For 9 crystals that contain oxygen, the net spin moments per atom were computed with r2SCAN in VASP, and the results appear in the table. The atomic positions and cells came from an earlier relaxation with PBE+U. Unlike the other columns, the mean atomic mass required no calculation beyond the formula.

| crystal | net moment per atom (μB) | mean atomic mass (u) |
|---|---|---|
| BaNaFeO3 (Cmce) | 0.00 | 44.03 |
| Sr4Fe6SbO12 (Fmm2) | 0.04 | 43.45 |
| VGa3O6 (R3) | 0.00 | 35.61 |
| Cd3FeC4O12 (P-1) | 0.20 | 31.66 |
| VMnO3 (P2_1/c) | 0.00 | 30.78 |
| CaVGeO5 (C2/c) | 0.12 | 30.46 |
| K3NiSi2O7 (P6_3/mmc) | 0.23 | 26.47 |
| Mg2V2MnO8 (C2/c) | 0.39 | 25.65 |
| Mg6MnCuO8 (P4/mmm) | 0.25 | 24.52 |

Broadly, the crystals with the higher mean atomic masses were those with the smaller net spin moments per atom. Not every pair followed this tendency. Sr4Fe6SbO12 had the higher mean atomic mass (43.45 u against 30.78 u for VMnO3), yet its net spin moment per atom was larger: 0.04 μB against 0.00 μB.